The band gap, density, mean nearest-neighbour distance and formation energy of crystals that contain oxygen

Calculations with PBE, carried out in the unnamed plane-wave code, give the band gap, density, mean nearest-neighbour distance and formation energy of the 7 crystals that contain oxygen listed below.

| crystal | structure | band gap (eV) | density (g/cm³) | mean nearest-neighbour distance (Å) | formation energy (eV/atom) |
|---|---|---|---|---|---|
| HfNbO4 | C2/m | 0.000 | 6.88 | 2.021 | −2.9576 |
| LiAlO2 | P6_3/mmc | 3.926 | 2.74 | 1.805 | −2.5023 |
| MgSnO3 | C2/m | 1.996 | 5.15 | 2.023 | −1.9988 |
| HfRuPb2O6 | P4/mmm | 0.000 | 9.65 | 2.182 | −1.6736 |
| Ca2CuOsO6 | Fm-3m | 0.000 | 5.90 | 2.094 | −1.6077 |
| CdCo2O4 | Pmmn | 0.364 | 6.36 | 1.958 | −1.0183 |
| CuO | wurtzite | 0.000 | 5.72 | 1.929 | −0.4075 |

On the whole, a higher density goes with a smaller band gap in this table. Compared with CuO, CdCo2O4 has the higher density (6.36 g/cm³ against 5.72 g/cm³). Even so, its band gap is larger: 0.364 eV against 0.000 eV. With 9.65 g/cm³, HfRuPb2O6 shows the highest density of the set, whereas LiAlO2, at 2.74 g/cm³, shows the lowest density.